### Crystals of space group P3m1: calculated band gap, density and mean nearest-neighbour distance

Using GPAW 26.7.0, I obtained the band gap, density and mean nearest-neighbour distance of 11 crystals of space group P3m1 at the revPBE+D3(BJ) level. These calculated values are listed in the table.

| crystal | band gap (eV) | density (g/cm³) | mean nearest-neighbour distance (Å) |
|---|---|---|---|
| GaAlSb2 | 0.4 | 5.0 | 2.641 |
| AlGaBi2 | 0.0 | 6.8 | 2.733 |
| Al2GaAs3 | 1.3 | 4.3 | 2.445 |
| Al2GaSb3 | 0.7 | 4.8 | 2.644 |
| Ga2AsN | 0.0 | 5.6 | 2.116 |
| InB3N4 | 0.0 | 5.4 | 1.607 |
| In4SeS3 | 0.8 | 5.0 | 2.558 |
| Ga2SbN | 0.0 | 6.0 | 2.170 |
| Al4SeS3 | 1.2 | 2.7 | 2.343 |
| Ga4SeS3 | 1.4 | 4.3 | 2.384 |
| Al4Se3S | 1.1 | 3.4 | 2.413 |

I find the highest density for AlGaBi2 (6.8 g/cm³) and the lowest density for Al4SeS3 (2.7 g/cm³). On the whole, the band gap falls as the density rises: where the density is higher, the band gap is mostly smaller. This does not hold for Ga4SeS3 and Al4SeS3. Although Ga4SeS3 has the higher density (4.3 g/cm³ against 2.7 g/cm³), its band gap (1.4 eV) is larger than that of Al4SeS3 (1.2 eV). In the series Al4SeS3 2.7 g/cm³, Ga4SeS3 4.3 g/cm³, In4SeS3 5.0 g/cm³, where only one element changes down a group, the density rises at every step.

It is well established that revPBE+D3(BJ) tends to give band gaps below the measured values.